The density and volume per atom shown for the following 11 crystals that contain zirconium were obtained by calculation, with PBE as the method and the unnamed code as the code. The mean atomic mass comes from the formula of each crystal rather than from the calculations.

| crystal | structure | density (g/cm³) | mean atomic mass (u) | volume per atom (Å³) |
|---|---|---|---|---|
| Zr2HfSi2 | P-3m1 | 5.461 | 83.42 | 25.37 |
| YZr3 | P6_3/mmc | 5.996 | 90.64 | 25.10 |
| Zr3C2 | P-62m | 3.946 | 59.54 | 25.06 |
| MgZr2Au2 | I4/mmm | 8.753 | 120.14 | 22.79 |
| ZrSi7 | P-43m | 2.649 | 35.98 | 22.55 |
| ZrS2 | Imma | 4.059 | 51.78 | 21.18 |
| ZrSi2 | I-4m2 | 4.205 | 49.13 | 19.40 |
| Zr2C | P4_2/mnm | 6.273 | 64.82 | 17.16 |
| BaZrO3 | Immm | 5.422 | 55.31 | 16.94 |
| ZrP2 | P6/mmm | 5.142 | 51.06 | 16.49 |
| Zr3SiO8 | P-4m2 | 5.387 | 35.81 | 11.04 |

The volume per atom ranges from 11.04 Å³ for Zr3SiO8 to 25.37 Å³ for Zr2HfSi2. Crystals with a larger volume per atom tend to have a higher mean atomic mass as well. The trend does not hold for ZrSi7 and BaZrO3. Although ZrSi7 has a larger volume per atom (22.55 Å³ versus 16.94 Å³), its mean atomic mass is lower, at 35.98 u compared with 55.31 u. For MgZr2Au2 and ZrSi7, the volume per atom is almost the same (22.79 Å³ against 22.55 Å³), whereas the mean atomic mass differs clearly (120.14 u against 35.98 u).

Volumes from PBE tend to be slightly larger than measured ones, which makes the densities slightly too low.